**Calculated effective electron mass and minimum direct gap: crystals of space group R3m**

The table lists effective electron mass and minimum direct gap for 16 crystals of space group R3m. All values were calculated with r2SCAN+rVV10 in VASP. The crystal structures had been relaxed beforehand with PBE+D3(BJ).

```
crystal     electron mass (mₑ)  minimum direct gap (eV)
Hf2BrN2Cl                 0.90                      2.8
WS2                       0.52                      2.1
MoS2                      0.60                      1.9
WMoS4                     0.60                      1.7
TaVMo2O11                 0.87                      1.5
SiPbP2                    0.31                      1.3
GeSnP2                    0.31                      1.2
InSbTeSe2                 0.21                      1.1
ScAsTeSe2                 1.01                      0.9
InBi2SbS6                 0.24                      0.8
Sb2Te2S                   0.11                      0.5
InBi2SbSe6                0.17                      0.5
BiSb3S6                   0.21                      0.4
Cd2PI                     0.10                      0.4
YSb3Te6                   0.31                      0.4
As4Te3S3                  0.22                      0.4
```

Crystals with a larger effective electron mass mostly have a larger minimum direct gap as well. The rule has exceptions. One exception is ScAsTeSe2. Its effective electron mass of 1.01 mₑ exceeds the 0.52 mₑ of WS2. Its minimum direct gap, 0.9 eV, is nevertheless smaller than the 2.1 eV of WS2. The 6 crystals that contain antimony have a mean effective electron mass of 0.21 mₑ. For the others the mean is 0.54 mₑ.